### Films with (10-10) faces: electron affinity, minimum direct gap and mean nearest-neighbour distance

Below are the electron affinity, minimum direct gap and mean nearest-neighbour distance of 8 films with (10-10) faces. They come from PBEsol calculations in GPAW 26.7.0.

```
crystal           crystal structure    film  electron affinity (eV)  minimum direct gap (eV)  mean nearest-neighbour distance (Å)
CsRbCl2(10-10)                P-3m1  12.0 Å                    1.75                     4.59                                3.230
LuF3(10-10)                   P-3m1   6.7 Å                    2.14                     6.57                                2.164
LiBr(10-10)                wurtzite   7.2 Å                    2.15                     4.99                                2.444
CdTe(10-10)                wurtzite   7.9 Å                    3.88                     1.40                                2.739
Pb3SeS2(10-10)                P-3m1  14.6 Å                    4.10                     0.65                                2.801
Sn2PbSe2S(10-10)              P-3m1  10.9 Å                    4.40                     0.21                                2.769
HgS(10-10)                   P3_221   8.3 Å                    4.53                     1.24                                2.372
CdS(10-10)                NiAs type  13.2 Å                    5.15                     0.61                                2.672
```

For minimum direct gap, LuF3(10-10) stands at the top with 6.57 eV. Sn2PbSe2S(10-10) stands at the bottom with 0.21 eV. Crystals with a larger minimum direct gap tend to have a smaller electron affinity.

An exception is LuF3(10-10). Its minimum direct gap of 6.57 eV is larger than the 4.59 eV of CsRbCl2(10-10). Its electron affinity of 2.14 eV is larger than the 1.75 eV of CsRbCl2(10-10). For the 4 crystals that contain sulfur, the minimum direct gap averages 0.68 eV. The remaining crystals average 4.39 eV.